The table lists the maximum gap near the Fermi level, distance to the site's neighbours and change in volume per atom of 10 point defects in crystals that contain gallium, calculated with PBEsol in VASP 6.6.1.

```
crystal     crystal structure                                                             defect  max. gap near the Fermi level (eV)  mean distance to neighbours (Å)  change in volume (%)
Ga4SbAs2P                 I-4                                         Ge-doped, cell of 32 atoms                               0.420                             2.43                  -1.4
GaIn3P4                   R3m                                         Cd-doped, cell of 32 atoms                               0.380                             2.51                  -0.3
Al3Ga2As5                 R3m                                         Si-doped, cell of 30 atoms                               0.564                             2.40                   0.0
Ga5As3P2                  R3m                                         Al-doped, cell of 30 atoms                               0.927                             2.41                   0.1
GaIn2P3                 I-4m2  Cd-doped, −1% biaxial strain in the (001) plane, cell of 30 atoms                               0.855                             2.53                   0.6
GaN               zinc blende                                          C-doped, cell of 32 atoms                               1.619                             1.95                   0.7
Ga5InAs3P3                 Cm                                                            16.7% S                               0.573                             2.48                   1.1
Al3Ga5N8                   Cm                                         In-doped, cell of 32 atoms                               2.390                             2.10                   2.1
GaCuO2               P6_3/mmc                                                            6.25% F                               0.522                             2.09                   2.2
GaIn4P5                  Imm2                                                             20% Se                               0.291                             2.72                   5.2
```

Within this set of crystals, the maximum gap near the Fermi level showed no clear dependence on the change in volume per atom. The largest change in volume per atom in the table was found for GaIn4P5 with 20% Se, at 5.2 %, and the smallest for Ge-doped Ga4SbAs2P, at -1.4 %.